Calculated change in volume per atom and distance to the site's neighbours of point defects in crystals that contain selenium

Listed here are 17 point defects in crystals that contain selenium together with their change in volume per atom and distance to the site's neighbours. All values were obtained from r2SCAN+rVV10 calculations carried out in VASP.

| crystal | crystal structure | defect | change in volume (%) | mean distance to neighbours (Å) |
|---|---|---|---|---|
| Mo4Te5Se3 | Pm | 12.5% Al | 3.51 | 2.664 |
| W4Te3Se2S3 | Pm | 12.5% Sb | 2.76 | 2.857 |
| W3MoTe4Se4 | Pm | Sb-doped, cell of 24 atoms | 2.35 | 2.939 |
| W4TeSe7 | P3m1 | I-doped, cell of 36 atoms | 1.00 | 2.815 |
| W2SeS3 | P3m1 | 12.5% Ta | 0.54 | 2.489 |
| WSe2 | P6_3/mmc | Co-doped, cell of 24 atoms | 0.19 | 2.475 |
| TaWSe4 | P-6m2 | Mo-doped, cell of 24 atoms | 0.10 | 2.552 |
| NbW3Se8 | Pmm2 | Mo-doped, cell of 24 atoms | 0.08 | 2.543 |
| TaMoTeSe3 | P3m1 | Nb-doped, cell of 24 atoms | 0.02 | 2.600 |
| WMoTe2Se2 | P3m1 | S-doped, cell of 36 atoms | −0.49 | 2.423 |
| HfSn3Se8 | R-3m | P-doped, cell of 24 atoms | −0.86 | 2.583 |
| NbMoSe2S2 | P-6m2 | Cr-doped, cell of 24 atoms | −0.91 | 2.456 |
| Mo4Te7Se | P3m1 | Sb-doped, cell of 36 atoms | −1.02 | 2.729 |
| InAgSe2 | I-42d | 25% Ge | −1.03 | 2.532 |
| GeSe | Pnma | Br-doped, cell of 32 atoms | −1.47 | 2.907 |
| SnBiSbSe4 | R3m | As-doped, cell of 28 atoms | −1.56 | 2.961 |
| ZrHf2Se4S2 | P3m1 | Mo-doped, cell of 36 atoms | −1.92 | 2.536 |

Values of the change in volume per atom extend from 3.51 % in the case of Mo4Te5Se3 with 12.5% Al to −1.92 % in the case of Mo-doped ZrHf2Se4S2. Knowing the distance to the site's neighbours of a crystal in this table gives little indication of its change in volume per atom. Taken as a group, the 7 crystals that contain tellurium average 1.16 % in change in volume per atom. The others average −0.68 %.